Mean nearest-neighbour distance and density calculated for crystals of two elements

For 10 crystals of two elements, the mean nearest-neighbour distance and density were computed at the MACE-MPA-0+D3(BJ) level with MACE 0.3.16. The results are collected in the table. Mean atomic masses are obtained from the formulas alone and were not calculated.

\begin{tabular}{lrrrr}
\hline
crystal & structure & mean nearest-neighbour distance (Å) & mean atomic mass (u) & density (g/cm³) \\
\hline
AgCl & P6\_3/mmc & 2.6007 & 71.66 & 4.7 \\
RbO & Immm & 2.1721 & 50.73 & 3.8 \\
CaB6 & Pm-3m & 1.8378 & 14.99 & 2.5 \\
CdI2 & P4\_2/nmc & 2.8122 & 122.07 & 5.1 \\
Sb2S3 & R-3m & 2.7085 & 67.94 & 4.8 \\
SnSe2 & CdI2 type & 2.7223 & 92.22 & 5.9 \\
CdO2 & Pa-3 & 1.7751 & 48.14 & 6.3 \\
Na3Bi & P6\_3/mmc & 3.1281 & 69.49 & 3.9 \\
CsBr & P6\_3/mmc & 3.5457 & 106.41 & 3.0 \\
YCl3 & C2/m & 2.6479 & 48.81 & 2.7 \\
\hline
\end{tabular}

The mean nearest-neighbour distance ranges from 1.7751 Å for CdO2 to 3.5457 Å for CsBr. The mean atomic mass is mostly higher where the mean nearest-neighbour distance is larger. This tendency is not followed by Sb2S3 and AgCl. Although Sb2S3 has the larger mean nearest-neighbour distance (2.7085 Å against 2.6007 Å), its mean atomic mass is lower (67.94 u against 71.66 u).